### Calculated defect formation energy, gap between filled and empty levels and maximum shift of a host atom for oxygen vacancies in crystals that contain oxygen

For 8 oxygen vacancies in crystals that contain oxygen I calculated the defect formation energy, gap between filled and empty levels and maximum shift of a host atom with PBE, using CP2K 2026.2. The results are in the table.

| crystal | crystal structure | defect | defect formation energy (eV) | gap between filled and empty levels (eV) | max. shift of a host atom (Å) |
|---|---|---|---|---|---|
| ZrTi2Pb3O9 | Pmm2 | O vacancy (site 5 of 6), cell of 29 atoms | 5.151 | 0.72 | 0.134 |
| SiO2 | C2/c | O vacancy (site 3 of 5), cell of 23 atoms | 5.840 | 4.55 | 0.215 |
| Hf3TiO8 | I-42m | O vacancy (3-fold site), cell of 23 atoms | 5.949 | 0.46 | 0.232 |
| GeSn3O8 | P2/m | O vacancy (site 1 of 4), cell of 23 atoms | 3.490 | 0.03 | 0.305 |
| TaAsO5 | Pnma | O vacancy (site 1 of 4), cell of 27 atoms | 1.784 | 2.20 | 0.326 |
| BaZr2PbO6 | Pmm2 | O vacancy (6-fold site), cell of 29 atoms | 6.308 | 0.20 | 0.376 |
| HfSiSn2O8 | Cmm2 | O vacancy (site 4 of 4), cell of 23 atoms | 3.503 | 1.45 | 0.618 |
| Cd2WMoO8 | P2 | O vacancy (site 1 of 4), cell of 23 atoms | 3.558 | 1.01 | 0.862 |

I see no clear relation between maximum shift of a host atom and defect formation energy in this table. Of all entries, the O vacancy in Cd2WMoO8 comes out with the largest maximum shift of a host atom (0.862 Å). The smallest maximum shift of a host atom is that of the O vacancy in ZrTi2Pb3O9, at 0.134 Å. All defects here are neutral. Energies refer to atoms exchanged with the pure elements.